Calculated elastic constant C11 and elastic constant C12 of crystals of space group R-3

For 11 crystals of space group R-3, the elastic constant C11 and elastic constant C12 were calculated in MACE at the MACE-MPA-0+D3(BJ) level and are listed below.

```
crystal        C11 (GPa)  C12 (GPa)
LaTaPb2O6         159.52     101.51
CaPbO3            207.75     116.36
NaNbO3            180.04      80.60
ScGa3O6           331.06     134.09
ScGaO3            315.06     158.83
Ca2ScBiO6         251.50     119.68
ScInO3            281.10     141.82
NaTaO3            207.04      91.41
LaMg2TaO6         272.14     115.01
Ba6Na2BiAsO12     137.53      58.13
ScAlO3            359.59     158.29
```

Crystals with a higher elastic constant C11 mostly have a higher elastic constant C12 as well, though not in every case. Against the tendency, NaNbO3 shows a higher elastic constant C11 than LaTaPb2O6 (180.04 GPa vs. 159.52 GPa), while its elastic constant C12 is lower (80.60 GPa vs. 101.51 GPa). Each step in ScAlO3 158.29 GPa, ScGaO3 158.83 GPa, ScInO3 141.82 GPa swaps one element for a heavier member of the same group, and elastic constant C12 follows no single direction.